Densities of states near the Fermi level of crystals of three elements

In this section we compare 8 crystals of three elements. With PBE in CP2K, we calculate their densities of states near the Fermi level, which the table lists. The crystal structures come from an earlier relaxation with PBEsol. The column for mean atomic mass needs no calculation, since the formula alone determines it.

<table>
<tr><th>crystal</th><th>structure</th><th>mean atomic mass (u)</th><th>DOS within 0.2 eV of the Fermi level (states/eV per atom)</th></tr>
<tr><td>GeSn2C</td><td>P6_3mc</td><td>81</td><td>0.199</td></tr>
<tr><td>Al2AuBi2</td><td>C2/c</td><td>134</td><td>0.348</td></tr>
<tr><td>HfMoB4</td><td>Pmmm</td><td>53</td><td>0.357</td></tr>
<tr><td>MnFeB2</td><td>P2_1/m</td><td>33</td><td>0.453</td></tr>
<tr><td>HfTi3N2</td><td>Amm2</td><td>58</td><td>0.470</td></tr>
<tr><td>HfTi3Si4</td><td>Pmmm</td><td>54</td><td>0.524</td></tr>
<tr><td>CuPtO2</td><td>Pmna</td><td>73</td><td>0.536</td></tr>
<tr><td>TiRuP</td><td>P-62m</td><td>60</td><td>0.749</td></tr>
</table>

- At 0.749 states/eV per atom, the density of states near the Fermi level of TiRuP is the highest density of states near the Fermi level in the table. The lowest density of states near the Fermi level belongs to GeSn2C, with 0.199 states/eV per atom.
- In this table, the density of states near the Fermi level and the mean atomic mass show no clear relation.
- Taking the 3 crystals that contain titanium as one group, we obtain a mean density of states near the Fermi level of 0.581 states/eV per atom. The other crystals give 0.379 states/eV per atom.